Given below are maximum zone-centre phonon frequency without LO shift, minimum optical phonon frequency and volume per atom of 10 crystals of space group P-6m2, as calculated with LDA using the unnamed code. The mean atomic mass is not a calculated result. It follows from the formula.

\begin{tabular}{lrrrr}
\hline
crystal & max. phonon at Γ, no LO shift (cm⁻¹) & min. optical phonon at Γ (cm⁻¹) & mean atomic mass (u) & volume per atom (Å³) \\
\hline
AlB5As6 & 750.2 & -331.42 & 44.21 & 18.946 \\
Al3In & 294.8 & 32.68 & 48.94 & 18.286 \\
Al3Hg & 314.4 & 45.29 & 70.38 & 17.473 \\
Al3Cd & 305.4 & 58.48 & 48.34 & 17.097 \\
Al3Ag & 319.4 & 87.30 & 47.20 & 15.853 \\
SiCO4 & 1362.8 & -283.91 & 17.35 & 13.089 \\
Sc2CdSnO6 & 698.2 & -221.32 & 41.70 & 12.639 \\
B2PN & 1375.1 & -211.53 & 16.65 & 11.837 \\
Al2CdSnO6 & 755.1 & -235.92 & 38.11 & 11.815 \\
WMo2C3 & 735.2 & 171.86 & 68.63 & 10.047 \\
\hline
\end{tabular}

A higher mean atomic mass mostly goes with a lower maximum zone-centre phonon frequency without LO shift here. The trend is not followed by Al3Hg and Al3In. The mean atomic mass of Al3Hg is higher (70.38 u, against 48.94 u for Al3In), while the maximum zone-centre phonon frequency without LO shift of Al3Hg, at 314.4 cm⁻¹, is higher than the 294.8 cm⁻¹ of Al3In.

Densities from LDA are usually slightly too high, since the volumes it gives are usually slightly smaller than measured. Any frequency given as negative is imaginary. The presence of such a mode indicates that the structure is unstable in this form.